**Minimum direct gap and effective hole mass across crystals that contain silicon**

This page collects 7 crystals that contain silicon together with their minimum direct gap and effective hole mass, which we calculated with PBE using Quantum ESPRESSO 7.5. Before these calculations, all structures were relaxed with PBEsol.

```
crystal     structure  minimum direct gap (eV)  hole mass (mₑ)
Si3Ge5            R3m                     0.67            0.12
HfSi5C6          P3m1                     1.24            0.80
SiGeSn2O8        P2/m                     1.53            1.43
ZrSi2GeO8        Cmm2                     2.51            1.77
Si3Ge3N8         R-3m                     2.82            0.84
Si2As3PO14         P1                     2.83            2.38
Si2N2O         Cmc2_1                     5.07            2.38
```

There is a general tendency for the effective hole mass to be larger in crystals whose minimum direct gap is larger, with some exceptions. The tendency does not hold for Si3Ge3N8 and SiGeSn2O8. Although the minimum direct gap of Si3Ge3N8 is larger (2.82 eV against 1.53 eV), its effective hole mass is smaller than that of SiGeSn2O8 (0.84 mₑ against 1.43 mₑ).